We ran PBEsol calculations in VASP on 19 point defects in crystals that contain niobium and collected their maximum gap near the Fermi level and maximum atomic spin moment in the table below.

\begin{tabular}{lrrrr}
\hline
crystal & crystal structure & defect & max. gap near the Fermi level (eV) & max. spin moment of an atom (μB) \\
\hline
LaYNb2O8 & C2 & La-on-Nb antisite (site 2 of 2), cell of 24 atoms & 2.7 & 0.402 \\
TaNbO5 & Pmc2\_1 & N-doped, cell of 28 atoms & 1.1 & 0.453 \\
Lu2TaNbO8 & P2 & Lu vacancy (site 1 of 2), cell of 23 atoms & 3.1 & 0.463 \\
NaLiNb2O6 & R3 & Nb-on-Na antisite, cell of 40 atoms & 2.4 & 0.000 \\
NaNbO3 & R3c & 8.33\% N & 1.3 & 0.456 \\
Y2TaNbO8 & P2 & Ta-on-Y antisite (site 2 of 2), cell of 24 atoms & 3.1 & 0.463 \\
Cs2NbCuSe4 & Fddd & 16.7\% Zn & 1.4 & 0.341 \\
K2TaNbO6 & P4/mmm & N-doped, cell of 30 atoms & 0.6 & 0.418 \\
TaNbAl2N4O2 & P1 & N vacancy (site 1 of 4), cell of 29 atoms & 1.5 & 0.272 \\
NbVO5 & Cc & 3.33\% N & 1.0 & 0.487 \\
NbInO4 & P2/c & In-on-Nb antisite, cell of 24 atoms & 3.2 & 0.296 \\
Li2NbBiO6 & R3 & Li vacancy (site 2 of 2), cell of 39 atoms & 1.4 & 0.149 \\
Lu2NbVO8 & I-4 & Li interstitial, cell of 25 atoms & 2.8 & 0.482 \\
Li7NbO6 & R3 & Nb interstitial, cell of 29 atoms & 2.4 & 0.573 \\
LiNbO3 & R3c & Gd-doped, cell of 40 atoms & 3.1 & 6.519 \\
ScNbSi2O8 & I-4m2 & Nb-on-Si antisite (site 1 of 2), cell of 36 atoms & 2.8 & 0.242 \\
NbCu3S4 & P-43m & Co-doped, cell of 32 atoms & 0.8 & 1.535 \\
Nb2Ag2N3F3 & C2 & 25\% Co & 0.3 & 1.851 \\
TaNbV2O10 & P4 & 5\% N & 0.9 & 0.446 \\
\hline
\end{tabular}

In this table, the maximum atomic spin moment and the maximum gap near the Fermi level show no clear relation to each other. For the 16 entries that contain oxygen, the mean maximum gap near the Fermi level comes to 2.1 eV. For all other entries it is 0.8 eV. Although NaNbO3 with 8.33% N and the Ta-on-Y antisite in Y2TaNbO8 are close in maximum atomic spin moment (0.456 μB and 0.463 μB), they are well apart in maximum gap near the Fermi level (1.3 eV and 3.1 eV). The largest maximum gap near the Fermi level belongs to the In-on-Nb antisite in NbInO4, with 3.2 eV, and the smallest maximum gap near the Fermi level to Nb2Ag2N3F3 with 25% Co, with 0.3 eV.